Defect formation energy, density of states near the Fermi level and maximum shift of a host atom for a set of point defects in crystals that contain platinum

Below are calculated defect formation energy, density of states near the Fermi level and maximum shift of a host atom for 9 point defects in crystals that contain platinum. The calculations used r2SCAN and ran in the unnamed plane-wave code.

```
crystal     crystal structure                                                      defect  defect formation energy (eV)  DOS within 0.4 eV of the Fermi level (states/eV per atom)  max. shift of a host atom (Å)
NbPt8                  I4/mmm       Pt vacancy (next to 1 Nb and 11 Pt), cell of 26 atoms                         1.420                                                       0.75                          0.081
Pt2Si3               P6_3/mmc                         Si-on-Pt antisite, cell of 30 atoms                         3.266                                                       0.26                          0.329
Pt5Rh3                 I4/mmm        Pt vacancy (next to 8 Pt and 4 Rh), cell of 31 atoms                         0.898                                                       1.49                          0.079
Al2NiPt                I4/mmm                         Pt-on-Ni antisite, cell of 32 atoms                        −0.540                                                       0.38                          0.123
PtSb2                    Pa-3                           Sb interstitial, cell of 49 atoms                         4.585                                                       0.23                          1.946
Pd2PtIrSi4                 Pm  Pd vacancy (next to 2 Pd, 2 Pt and 6 Si), cell of 31 atoms                         2.119                                                       0.22                          0.195
Pt3Sn4                   R-3m        Pt vacancy (next to 1 Pt and 7 Sn), cell of 27 atoms                         0.686                                                       0.35                          0.160
PdPtGe                     Pm           Pt-on-Pd antisite (site 3 of 3), cell of 27 atoms                         0.154                                                       0.21                          0.046
AuPt7                   Fm-3m                                Au vacancy, cell of 31 atoms                         0.200                                                       1.20                          0.086
```

In most cases, the crystal with the higher defect formation energy also has the larger maximum shift of a host atom. Not every crystal fits. The Pt vacancy in Pt5Rh3 has a higher defect formation energy than the Pt-on-Ni antisite in Al2NiPt, 0.898 eV against −0.540 eV. Yet its maximum shift of a host atom is smaller, 0.079 Å against 0.123 Å. At the top for maximum shift of a host atom stands the Sb interstitial in PtSb2, with 1.946 Å. At the bottom stands the Pt-on-Pd antisite in PdPtGe, with 0.046 Å.

Each defect is neutral. Its energy is given for atoms exchanged with the pure elements.